Crystals of space group P6_3/mmc: calculated elastic constant C13, mean nearest-neighbour distance and elastic constant C11

Below are 12 crystals of space group P6_3/mmc with their elastic constant C13, mean nearest-neighbour distance and elastic constant C11, as calculated using GPAW with PBEsol.

```
crystal    C13 (GPa)  mean nearest-neighbour distance (Å)  C11 (GPa)
Cs2Se           6.14                                 3.58         32
CsHgSb          8.29                                 3.21         59
KHgSb           7.83                                 3.10         80
BaLiAs         23.65                                 2.92         82
Li3Sb           2.06                                 2.69         77
Ta2Al3Ir      134.39                                 2.63        335
Ta2Al3Ni      104.44                                 2.57        340
SiSn           28.73                                 2.47        118
MgCl2          13.44                                 2.41         42
Ti2AlB         60.07                                 2.36        210
TiNb2AlC2     131.91                                 2.27        370
ScAl3C3        72.82                                 2.06        379
```

The highest elastic constant C13 in the table belongs to Ta2Al3Ir (134.39 GPa), the lowest to Li3Sb (2.06 GPa). By and large, elastic constant C11 increases along with elastic constant C13 across these crystals. One exception: Ta2Al3Ir has the higher elastic constant C13 (134.39 GPa against 72.82 GPa for ScAl3C3), yet its elastic constant C11 (335 GPa) is lower than that of ScAl3C3 (379 GPa). Likewise, MgCl2 shows a higher elastic constant C13 than KHgSb (13.44 GPa vs. 7.83 GPa), while its elastic constant C11 is lower (42 GPa vs. 80 GPa). Splitting the table, the 5 crystals that contain aluminium average 100.73 GPa in elastic constant C13, while the remaining ones average 12.88 GPa.